Degree of spin polarisation near the Fermi level, density of states near the Fermi level and net spin moment per atom for a set of crystals that contain cobalt

Below are the degree of spin polarisation near the Fermi level, density of states near the Fermi level and net spin moment per atom for 10 crystals that contain cobalt, calculated with LDA as implemented in VASP. These calculations start from structures that had already been relaxed with PBEsol.

```
crystal        structure  degree of spin polarisation (%)  DOS within 0.2 eV of the Fermi level (states/eV per atom)  net moment per atom (μB)
Co7Cu             P4/mmm                             69.8                                                        1.2                      1.38
Fe2CoNi4Pd          Pmmm                             56.3                                                        0.8                      1.26
CoPd             WC type                             73.6                                                        1.1                      1.07
Co2Cu             I4/mcm                             71.8                                                        1.2                      1.06
Co7Ru             P4/mmm                             21.4                                                        1.5                      1.03
CoRh                P3m1                             10.3                                                        1.4                      0.85
AlGaCo2Cu2Ru2       P4mm                             33.0                                                        1.3                      0.34
Co3Ag3Sn2           R-3m                             65.4                                                        1.3                      0.34
Co3Si2             P-6m2                             19.7                                                        1.0                      0.17
ThCo2As2          P4/nmm                              4.2                                                        0.5                      0.12
```

As a rough rule in this table, the degree of spin polarisation near the Fermi level is higher for crystals whose net spin moment per atom is larger, although not every pair follows it. The trend breaks for Co7Ru relative to Co3Ag3Sn2, where a larger net spin moment per atom (1.03 μB rather than 0.34 μB) comes with a degree of spin polarisation near the Fermi level that is lower, namely 21.4 % rather than 65.4 %. CoPd has the highest degree of spin polarisation near the Fermi level in the table at 73.6 %, while ThCo2As2 has the lowest at 4.2 %.